Listed below are the volume per atom, net spin moment per atom and degree of spin polarisation near the Fermi level of 15 crystals of space group P2/m, as calculated using rev-vdW-DF2 and the VASP code.

| crystal | volume per atom (Å³) | net moment per atom (μB) | degree of spin polarisation (%) |
|---|---|---|---|
| NbCrSe2S2 | 19.539 | 0.4 | 17.2 |
| VCrTe4 | 25.231 | 0.6 | 68.0 |
| TiCrS4 | 17.627 | 0.4 | 68.7 |
| MnSeS | 18.490 | 0.9 | 27.0 |
| PtReTe4 | 25.494 | 0.1 | 9.6 |
| VPtTe4 | 25.817 | 0.3 | 48.4 |
| NbFeSe2O2 | 16.202 | 0.5 | 33.2 |
| ZrVSe4 | 22.234 | 0.2 | 71.1 |
| NbFeSe4 | 20.316 | 0.1 | 47.3 |
| VPtTe2S2 | 22.306 | 0.2 | 43.1 |
| CrAsSe4 | 21.305 | 0.3 | 15.7 |
| ZrCrSe4 | 22.268 | 0.4 | 61.0 |
| HfVTe4 | 27.370 | 0.2 | 62.7 |
| VPtTe2Se2 | 23.605 | 0.2 | 45.2 |
| FeCuI4 | 30.243 | 0.8 | 29.6 |

The largest volume per atom in the table is that of FeCuI4, at 30.243 Å³, whereas NbFeSe2O2, at 16.202 Å³, has the smallest. We find no systematic dependence of the net spin moment per atom on the volume per atom among these crystals. Although VCrTe4 and PtReTe4 have nearly the same volume per atom (25.231 Å³ and 25.494 Å³), their net spin moment per atom differs markedly (0.6 μB and 0.1 μB). For the 3 crystals that contain niobium, the mean volume per atom amounts to 18.686 Å³. The remaining crystals average 23.499 Å³.

It should be kept in mind that not all of these crystals are necessarily synthesisable. The calculations do not address this, and some of the structures are purely hypothetical.